## Computed minimum direct gap, electron affinity and ionisation energy of films that contain gallium

Calculated with MS2 in VASP 6.6.1, the minimum direct gap, electron affinity and ionisation energy of 8 films that contain gallium are collected in the table below. The crystal structures had been relaxed with PBEsol before these calculations.

| crystal | crystal structure | film | minimum direct gap (eV) | electron affinity (eV) | ionisation energy (eV) |
|---|---|---|---|---|---|
| MgAlGaO4(11-20) | R3m | 7.9 Å | 2.753 | 3.14 | 5.9 |
| AlGaPN(11-20) | P3m1 | 3.5 Å | 2.644 | 3.13 | 5.7 |
| AlGaO3(11-20) | R-3 | 9.8 Å | 2.589 | 4.64 | 7.2 |
| Al2GaP2N(11-20) | P3m1 | 3.6 Å | 2.171 | 3.67 | 5.8 |
| AlGa4AsP4(100) | Imm2 | 7.8 Å | 1.938 | 4.17 | 5.5 |
| Al2GaIn3As3P3(010) | Cm | 18.4 Å | 1.663 | 4.11 | 5.4 |
| GaInSb2(11-20) | R3m | 8.9 Å | 1.026 | 3.95 | 4.7 |
| AlGaInP3(11-20) | P3m1 | 5.9 Å | 0.849 | 4.93 | 5.7 |

With 2.753 eV, MgAlGaO4(11-20) has the largest minimum direct gap listed, while AlGaInP3(11-20) has the smallest at 0.849 eV. In most cases, the crystals whose minimum direct gap is larger also have a higher ionisation energy. Al2GaIn3As3P3(010) and AlGaInP3(11-20) go against this tendency. The minimum direct gap of Al2GaIn3As3P3(010) is larger (1.663 eV against 0.849 eV), but its ionisation energy is lower (5.4 eV against 5.7 eV). The 3 crystals that contain indium have a mean minimum direct gap of 1.179 eV, the others one of 2.419 eV.